Mean nearest-neighbour distance and density of crystals of space group P-4m2 that contain antimony

Here we have 7 crystals of space group P-4m2 that contain antimony, and the table gives their mean nearest-neighbour distance and density as we calculate them with PBEsol+D3 in SIESTA 5.4.2. One column is not a calculated result: the mean atomic mass, which we read off the formula.

```
crystal      mean nearest-neighbour distance (Å)  density (g/cm³)  mean atomic mass (u)
Ga2SbP                                     2.459            5.042                    73
In2SbAs                                    2.700            5.662                   107
In2SbP                                     2.637            5.365                    96
GaIn3Sb2As2                                2.655            5.614                   101
AlGa3Sb4                                   2.651            5.223                    90
In4SbAsP2                                  2.605            5.303                    90
GaInSb2                                    2.705            5.645                   107
```

In2SbAs has the highest density in the table, 5.662 g/cm³, and Ga2SbP has the lowest, 5.042 g/cm³. Mean atomic mass and density tend to move together here: a higher mean atomic mass usually comes with a higher density. Averaging the density over the 3 crystals that contain phosphorus gives 5.237 g/cm³. Over the remaining crystals it gives 5.536 g/cm³.